This table holds calculated band gaps for 14 crystals of two elements. The calculations were done in VASP 6.6.1 at the r2SCANh level. Structural relaxation was done beforehand, with PBE+D3(BJ). One column, the mean atomic mass, comes from the formula rather than from the calculations.

| crystal | structure | mean atomic mass (u) | band gap (eV) |
|---|---|---|---|
| SnS2 | Pa-3 | 60.94 | 0.196 |
| SnSe2 | CdI2 type | 92.22 | 1.094 |
| WO3 | Cmcm | 57.96 | 1.778 |
| SnS2 | Fd-3m | 60.94 | 1.921 |
| SnS2 | CdI2 type | 60.94 | 2.091 |
| GaS | P6_3/mmc | 50.89 | 2.359 |
| GaS | R-3m | 50.89 | 2.397 |
| AuBr | I4_1/amd | 138.44 | 2.692 |
| VI2 | CdI2 type | 101.58 | 3.051 |
| MoO3 | Ama2 | 35.99 | 3.291 |
| VBr2 | CdI2 type | 70.25 | 3.326 |
| VCl2 | CdI2 type | 40.61 | 3.467 |
| SnCl4 | P2/c | 52.10 | 3.552 |
| HfCl4 | P2/c | 64.06 | 5.074 |

Sorting the crystals by band gap does not bring the mean atomic mass into any recognisable order. Along VCl2 3.467 eV, VBr2 3.326 eV, VI2 3.051 eV, where only one element moves down its group, the band gap falls step by step. No crystal in the table exceeds the band gap of HfCl4, which is 5.074 eV, and none falls below that of SnS2 (Pa-3), which is 0.196 eV. The mean band gap is 4.031 eV for the 3 crystals that contain chlorine and 2.200 eV for all others.